**Crystals of space group Pmm2: formation energy, volume per atom and density**

Calculations with r2SCAN in VASP give the formation energy, volume per atom and density of the 9 crystals of space group Pmm2 shown in the table. The mean atomic mass follows from the formula alone and is not computed.

```
crystal     formation energy (eV/atom)  mean atomic mass (u)  volume per atom (Å³)  density (g/cm³)
Si6GeC5                        -0.0783                  25.1                11.595            3.595
Si2SnC                          0.8766                  46.7                17.439            4.449
Si3GeSnC3                       0.2094                  39.0                13.920            4.647
SiGe7                           0.0044                  67.1                22.494            4.951
Ti6TaNbSi8                     -0.4672                  49.1                14.796            5.511
ZrSnO4                         -2.7986                  45.7                12.554            6.039
Cu12Sn3Sb                       0.0415                  77.5                14.179            9.080
Ag12Sn3Sb                       0.0215                 110.8                18.972            9.695
Au12Sn3Sb                       0.0108                 177.6                19.368           15.226
```

Reading down the volume per atom column, the largest value is that of SiGe7, 22.494 Å³, and the smallest value is that of Si6GeC5, 11.595 Å³. In general, the larger the volume per atom, the higher the mean atomic mass, although the trend is not strict.

Compare Si2SnC and Cu12Sn3Sb: the volume per atom is 17.439 Å³ for Si2SnC and 14.179 Å³ for Cu12Sn3Sb, so Si2SnC has the larger volume per atom. Its mean atomic mass, however, is lower: 46.7 u against 77.5 u. Consider Cu12Sn3Sb 14.179 Å³, Ag12Sn3Sb 18.972 Å³, Au12Sn3Sb 19.368 Å³. Only one element is exchanged, each time for the next one down the group, and the volume per atom rises every time.